Calculated effective hole mass and minimum direct gap for a set of crystals that contain oxygen

For 7 crystals that contain oxygen, effective hole mass and minimum direct gap were calculated with PBEsol+D3(BJ) in GPAW and are tabulated below. The underlying crystal structures were obtained by relaxation with PBE. The column of mean atomic mass follows directly from each formula.

```json
[
  {"crystal": "AlGaIn2O6", "structure": "P-6m2", "mean atomic mass (u)": 42, "hole mass (mₑ)": 1.8, "minimum direct gap (eV)": 1.836},
  {"crystal": "BaO2", "structure": "I4/mmm", "mean atomic mass (u)": 56, "hole mass (mₑ)": 3.1, "minimum direct gap (eV)": 2.114},
  {"crystal": "MgZnCd2O4", "structure": "Pm", "mean atomic mass (u)": 47, "hole mass (mₑ)": 0.3, "minimum direct gap (eV)": 0.421},
  {"crystal": "Au2BiAsO8", "structure": "C2", "mean atomic mass (u)": 67, "hole mass (mₑ)": 4.2, "minimum direct gap (eV)": 1.187},
  {"crystal": "MgZnGa4O8", "structure": "F-43m", "mean atomic mass (u)": 35, "hole mass (mₑ)": 2.1, "minimum direct gap (eV)": 2.681},
  {"crystal": "KBe2BCl2O3", "structure": "R32", "mean atomic mass (u)": 21, "hole mass (mₑ)": 2.1, "minimum direct gap (eV)": 5.568},
  {"crystal": "Au2AsPO8", "structure": "C2", "mean atomic mass (u)": 52, "hole mass (mₑ)": 2.5, "minimum direct gap (eV)": 1.662}
]
```

- The effective hole mass ranges from 0.3 mₑ for MgZnCd2O4 to 4.2 mₑ for Au2BiAsO8.
- Mean atomic mass and effective hole mass tend to increase together across the table.
- An exception is MgZnCd2O4: its mean atomic mass is higher than that of KBe2BCl2O3 (47 u against 21 u), yet its effective hole mass is smaller (0.3 mₑ against 2.1 mₑ).

Some of these crystals exist only on paper, and calculations of this kind do not show whether all can be made.